### Density of states near the Fermi level and longitudinal speed of sound of crystals of four elements

Below are calculated values of the density of states near the Fermi level and longitudinal speed of sound for 12 crystals of four elements, obtained with PBEsol in VASP.

```
crystal    structure  DOS within 0.2 eV of the Fermi level (states/eV per atom)  longitudinal speed of sound (km/s)
AlGa2Sb2P       P3m1                                                       0.05                               4.757
Al2InAsN2      I-4m2                                                       0.18                               6.202
SrTiNiAs2      I-4m2                                                       0.23                               4.453
Ba2TaRuO6      Fm-3m                                                       0.35                               6.173
HfWCN           P3m1                                                       0.36                               6.286
MnCdCoSi        P4mm                                                       0.39                               5.632
Ta2NbCN2        P3m1                                                       0.40                               7.028
TaAlMoC        P-6m2                                                       0.42                               6.254
MnCoNiPd        Pmm2                                                       0.86                               5.609
NbAlNiRu        P4mm                                                       0.86                               5.872
NbCoRuMo        Pmmm                                                       1.07                               6.003
TiTaAlRu        P4mm                                                       1.11                               5.132
```

Across this set, knowing the density of states near the Fermi level of a crystal says little about its longitudinal speed of sound. The 3 crystals that contain carbon have a mean longitudinal speed of sound of 6.523 km/s, compared with 5.537 km/s for the others.